**Band gaps of crystals of space group P-4m2**

For 10 crystals of space group P-4m2, band gaps were calculated with PBE using FLEUR MaX-R8.1. The results are listed below. Structural relaxation was done separately, with LDA, before these runs. Mean atomic mass is taken from the formula and is not an output of the calculations.

<table>
<tr><th>crystal</th><th>band gap (eV)</th><th>mean atomic mass (u)</th></tr>
<tr><td>FePd3Pt4</td><td>0.0</td><td>144.43</td></tr>
<tr><td>FeNi3Pt4</td><td>0.0</td><td>126.53</td></tr>
<tr><td>ZrHfSe4</td><td>0.2</td><td>97.60</td></tr>
<tr><td>B2SbP</td><td>0.5</td><td>43.59</td></tr>
<tr><td>ZrHfS4</td><td>0.8</td><td>66.33</td></tr>
<tr><td>ZnCdSe2</td><td>1.0</td><td>83.93</td></tr>
<tr><td>Al3InSb4</td><td>1.0</td><td>85.35</td></tr>
<tr><td>Hf3TiO8</td><td>2.4</td><td>59.28</td></tr>
<tr><td>ZrHfO4</td><td>4.3</td><td>55.62</td></tr>
<tr><td>ZrHf3O8</td><td>4.4</td><td>62.89</td></tr>
</table>

Mean atomic mass and band gap tend to move in opposite directions: where mean atomic mass is higher, band gap is usually smaller. ZrHf3O8 and B2SbP run against this tendency. ZrHf3O8 has the higher mean atomic mass, 62.89 u against 43.59 u, yet its band gap is larger: 4.4 eV against 0.5 eV. The 3 entries that contain oxygen have an average band gap of 3.7 eV, compared with 0.5 eV for all other entries. In the series ZrHfO4 4.3 eV, ZrHfS4 0.8 eV, ZrHfSe4 0.2 eV, only one element changes, and band gap decreases at every step.